# Crystals of space group I4/m: volume per atom, lattice parameter c, density and maximum atomic spin moment

Listed are 8 crystals of space group I4/m with their volume per atom, lattice parameter c, density and maximum atomic spin moment, as calculated with LDA in VASP 6.6.1.

```
crystal    volume per atom (Å³)  c (Å)  density (g/cm³)  max. spin moment of an atom (μB)
Sr2RuPbO6                 13.24  8.384            7.268                               1.5
Sr2HfRuO6                 12.36  7.981            7.402                               1.3
Sr2CuWO6                  11.93  8.465            7.221                               0.4
Sr2CoWO6                  11.73  7.855            7.274                               0.9
Sr2NiWO6                  11.67  7.839            7.311                               1.5
AlRuBi2O6                 11.10  7.784            9.603                               0.6
MnAlBi2O6                 10.84  7.998            9.125                               3.4
AlFeBi2O6                 10.44  7.605            9.496                               0.9
```

There is no evident relation between the maximum atomic spin moment and the lattice parameter c among the crystals listed. The largest maximum atomic spin moment is found for MnAlBi2O6 and the smallest maximum atomic spin moment for Sr2CuWO6, at 3.4 μB and 0.4 μB.

Calculations of this kind do not show whether all of these crystals can be made, and some exist only on paper.